Here I report calculated density of states near the Fermi level, energy above the bulk and band gap for 13 sheets that contain sulfur. All values come from rVV10 calculations carried out in the unnamed code.

```json
[
  {"crystal": "Fe2P2Se3S3", "form": "single layer", "DOS within 0.2 eV of the Fermi level (states/eV per atom)": 0.621, "energy above the bulk (J/m²)": 0.354, "band gap (eV)": 0.00},
  {"crystal": "Sn2TeSeS2", "form": "single layer", "DOS within 0.2 eV of the Fermi level (states/eV per atom)": 0.244, "energy above the bulk (J/m²)": 0.374, "band gap (eV)": 0.00},
  {"crystal": "NiPS4", "form": "single layer", "DOS within 0.2 eV of the Fermi level (states/eV per atom)": 0.362, "energy above the bulk (J/m²)": 0.382, "band gap (eV)": 0.00},
  {"crystal": "CoSBr", "form": "2 layers", "DOS within 0.2 eV of the Fermi level (states/eV per atom)": 0.295, "energy above the bulk (J/m²)": 0.387, "band gap (eV)": 0.00},
  {"crystal": "VSnS4", "form": "single layer", "DOS within 0.2 eV of the Fermi level (states/eV per atom)": 0.449, "energy above the bulk (J/m²)": 0.406, "band gap (eV)": 0.00},
  {"crystal": "NbS2", "form": "2 layers", "DOS within 0.2 eV of the Fermi level (states/eV per atom)": 0.960, "energy above the bulk (J/m²)": 0.457, "band gap (eV)": 0.00},
  {"crystal": "Nb2PdSe2S4", "form": "2 layers", "DOS within 0.2 eV of the Fermi level (states/eV per atom)": 0.174, "energy above the bulk (J/m²)": 0.468, "band gap (eV)": 0.00},
  {"crystal": "TaTeS", "form": "2 layers", "DOS within 0.2 eV of the Fermi level (states/eV per atom)": 0.981, "energy above the bulk (J/m²)": 0.483, "band gap (eV)": 0.00},
  {"crystal": "TaS2", "form": "2 layers", "DOS within 0.2 eV of the Fermi level (states/eV per atom)": 0.555, "energy above the bulk (J/m²)": 0.488, "band gap (eV)": 0.00},
  {"crystal": "NbW2S6", "form": "2 layers", "DOS within 0.2 eV of the Fermi level (states/eV per atom)": 0.357, "energy above the bulk (J/m²)": 0.505, "band gap (eV)": 0.00},
  {"crystal": "Nb2W2MoS10", "form": "2 layers", "DOS within 0.2 eV of the Fermi level (states/eV per atom)": 0.384, "energy above the bulk (J/m²)": 0.508, "band gap (eV)": 0.00},
  {"crystal": "ReMoSeS3", "form": "2 layers", "DOS within 0.2 eV of the Fermi level (states/eV per atom)": 0.540, "energy above the bulk (J/m²)": 0.514, "band gap (eV)": 0.00},
  {"crystal": "NbMoS4", "form": "2 layers", "DOS within 0.2 eV of the Fermi level (states/eV per atom)": 0.555, "energy above the bulk (J/m²)": 0.530, "band gap (eV)": 0.00}
]
```

In terms of energy above the bulk, NbMoS4 (0.530 J/m²) and Fe2P2Se3S3 (0.354 J/m²) mark the two ends of the set. Within this table, the energy above the bulk and the density of states near the Fermi level appear to be unrelated. The mean energy above the bulk is 0.517 J/m² for the 3 crystals that contain molybdenum and 0.430 J/m² for those that do not.